How sheets that contain selenium differ in band gap and layer spacing

Calculations with r2SCAN+D3(BJ) in VASP give the band gap and layer spacing of 14 sheets that contain selenium, collected in the table below.

| crystal | form | band gap (eV) | layer spacing (Å) |
|---|---|---|---|
| Mo4Se5S3 | 2 layers | 1.2 | 6.44 |
| ZrHf2Se6 | 2 layers | 0.8 | 6.22 |
| TiSeS | 3 layers | 0.0 | 5.92 |
| GaIn2SeS3 | 2 layers | 0.0 | 12.84 |
| TaSnSeS3 | 2 layers | 0.0 | 5.92 |
| Zr2Se3S | 3 layers | 0.8 | 6.13 |
| BiSbSe3 | parallel, Se over a deeper Se | 0.6 | 9.72 |
| GaInSe2 | parallel, Se over Se | 1.6 | 8.95 |
| W3TeSe2S3 | 2 layers | 0.6 | 6.58 |
| Zr4Te5Se3 | 2 layers | 0.0 | 6.60 |
| ZrSn2Se3S3 | 2 layers | 0.6 | 6.14 |
| CdSnTeSe | 3 layers | 0.0 | 8.21 |
| Bi2Sb4Te3Se6 | 2 layers | 0.8 | 9.93 |
| Bi2Te2Se | parallel, Te over Te | 0.8 | 10.23 |

Whatever connection there may be between layer spacing and band gap, it does not show up in these numbers. On average, the layer spacing comes to 9.96 Å for the 3 crystals that contain bismuth, and to 7.27 Å for the rest.